Mean nearest-neighbour distance and formation energy for crystals of three elements

The table lists 15 crystals of three elements. For each, it gives the mean nearest-neighbour distance and formation energy. The values were calculated with r2SCAN in VASP.

```
crystal,structure,mean nearest-neighbour distance (Å),formation energy (eV/atom)
CdHg4Te5,I-4m2,2.8458,-0.263
Ca2AuC,Cmcm,2.6434,-0.024
TiMoSi2,Pmm2,2.6105,-0.360
Al3RhIr2,P4/mmm,2.5840,-1.102
HfTiSi2,R-3m,2.5833,-0.525
ZnCuTe2,P3m1,2.5752,-0.283
CdHg3S4,R3m,2.5627,-0.343
Pt6Si2Ge,Cmcm,2.4750,-0.658
GaAlAs2,Pmn2_1,2.4542,-0.541
Pt4Se3S,P-1,2.3799,-0.406
TiTa2C3,P-3m1,2.2083,-0.871
RbAlF4,P4/mbm,1.9772,-3.679
GeSnO4,P2_1/c,1.9155,-1.848
Pb3As2O8,C2,1.8667,-1.487
HfSiO4,P6_3mc,1.6702,-3.310
```

The formation energy ranged from -3.679 eV/atom for RbAlF4 to -0.024 eV/atom for Ca2AuC. A larger mean nearest-neighbour distance generally went with a higher formation energy. This was a tendency, not a strict rule. Compare Al3RhIr2 with Pt4Se3S. The mean nearest-neighbour distance of Al3RhIr2 was 2.5840 Å, that of Pt4Se3S was 2.3799 Å. The formation energy came to -1.102 eV/atom and -0.406 eV/atom. So the formation energy of Al3RhIr2 was lower, against the tendency. The 3 crystals that contain oxygen had a mean formation energy of -2.215 eV/atom. The others averaged -0.755 eV/atom.